**Calculated formation energy and mean nearest-neighbour distance for crystals that contain carbon**

Calculations with r2SCAN in the unnamed code gave the formation energy and mean nearest-neighbour distance listed here. The table holds 20 crystals that contain carbon.

| crystal | formation energy (eV/atom) | mean nearest-neighbour distance (Å) |
|---|---|---|
| Ta2AlC (P6_3/mmc) | −0.6212 | 2.34 |
| TaAlMoC (P6_3mc) | −0.4020 | 2.29 |
| Zr3NbC2N2 (R-3m) | −1.4458 | 2.28 |
| HfTa2CN2 (P3m1) | −1.1511 | 2.21 |
| Sc2Al2SnC2 (R3m) | −0.0445 | 2.21 |
| TiTaWC3 (Imm2) | −0.6144 | 2.17 |
| Ti2TaC2N (P-3m1) | −1.2816 | 2.16 |
| TaVMoC3 (P3m1) | −0.3895 | 2.15 |
| TiAlC2 (P4/mmm) | −0.2060 | 2.15 |
| Ti2VC3 (Immm) | −0.8964 | 2.12 |
| TiTaSiC3 (Imm2) | −0.2701 | 2.08 |
| Ti2VCN2 (I4mm) | −1.4154 | 2.07 |
| Ta2VCN2 (Pm) | −0.9051 | 2.06 |
| Al2CS (R3m) | −0.6236 | 2.03 |
| Ga4C3 (R-3m) | 0.4126 | 2.01 |
| Si2GePb3C6 (P31m) | 0.8385 | 1.99 |
| NbSi4C5 (P3m1) | −0.1582 | 1.91 |
| KCSN (Pbcm) | −0.5637 | 1.74 |
| Si5C7 (Cm) | 0.4080 | 1.71 |
| Si4GeC3O16 (C2) | −2.0397 | 1.47 |

Knowing the formation energy of a crystal here does not help to guess its mean nearest-neighbour distance. Ta2AlC has the largest mean nearest-neighbour distance, at 2.34 Å. Si4GeC3O16 has the smallest, at 1.47 Å. These calculations do not show whether all of these crystals can be made. Some exist only on paper.